# Volume per atom and lattice parameter b in a set of crystals of space group Pbcn that contain oxygen

This entry holds the volume per atom and lattice parameter b of 6 crystals of space group Pbcn that contain oxygen, as calculated with r2SCAN in VASP.

```
crystal  volume per atom (Å³)  b (Å)
PbO2                    13.77  5.956
SnO2                    11.92  5.753
ZrO2                    12.46  5.718
WO2                     10.99  5.697
GeO2                     9.17  5.332
SiO2                     7.66  5.031
```

The largest lattice parameter b in the table belongs to PbO2 (5.956 Å), the smallest to SiO2 (5.031 Å). On the whole, the volume per atom rises with the lattice parameter b: where the lattice parameter b is larger, the volume per atom is mostly larger too. For SnO2 and ZrO2 the order is different: SnO2 has the larger lattice parameter b (5.753 Å versus 5.718 Å), while its volume per atom (11.92 Å³) is smaller than that of ZrO2 (12.46 Å³). For SiO2 5.031 Å, GeO2 5.332 Å, SnO2 5.753 Å, PbO2 5.956 Å, only one element changes, moving down a group, and the lattice parameter b rises throughout.